## Table of electronic permittivity and mean nearest-neighbour distance for crystals that contain nitrogen

The following table holds the electronic permittivity and mean nearest-neighbour distance of 10 crystals that contain nitrogen. The values come from calculations in VASP with PBEsol.

| crystal | structure | electronic relative permittivity | mean nearest-neighbour distance (Å) |
|---|---|---|---|
| AlBN2 | Pmn2_1 | 4.845 | 1.64 |
| Al2BN3 | Cmc2_1 | 4.763 | 1.69 |
| Li2PNO2 | Cmc2_1 | 3.027 | 1.70 |
| Hf2GeN4 | I-42d | 7.739 | 1.92 |
| ZrSi2N4 | spinel | 7.586 | 1.94 |
| Zr2N2O | I4/mmm | 5.934 | 2.03 |
| Al4InN5 | R-3m | 5.994 | 2.07 |
| ScAl2GaN4 | R-3m | 7.400 | 2.08 |
| YScGaN3 | Imm2 | 9.972 | 2.19 |
| Th2SN2 | I4/mmm | 8.577 | 2.51 |

- Of all entries, Th2SN2 has the largest mean nearest-neighbour distance (2.51 Å) and AlBN2 the smallest mean nearest-neighbour distance (1.64 Å).
- The electronic permittivity and the mean nearest-neighbour distance tend to rise together: where the electronic permittivity is higher, the mean nearest-neighbour distance is mostly larger as well.
- The tendency does not hold for Hf2GeN4 compared with Al4InN5. Although the electronic permittivity of Hf2GeN4 is higher, at 7.739 against 5.994, its mean nearest-neighbour distance of 1.92 Å is smaller than the 2.07 Å of Al4InN5.
- Likewise, AlBN2 has a higher electronic permittivity than Li2PNO2 (4.845 against 3.027) and still shows a smaller mean nearest-neighbour distance (1.64 Å against 1.70 Å).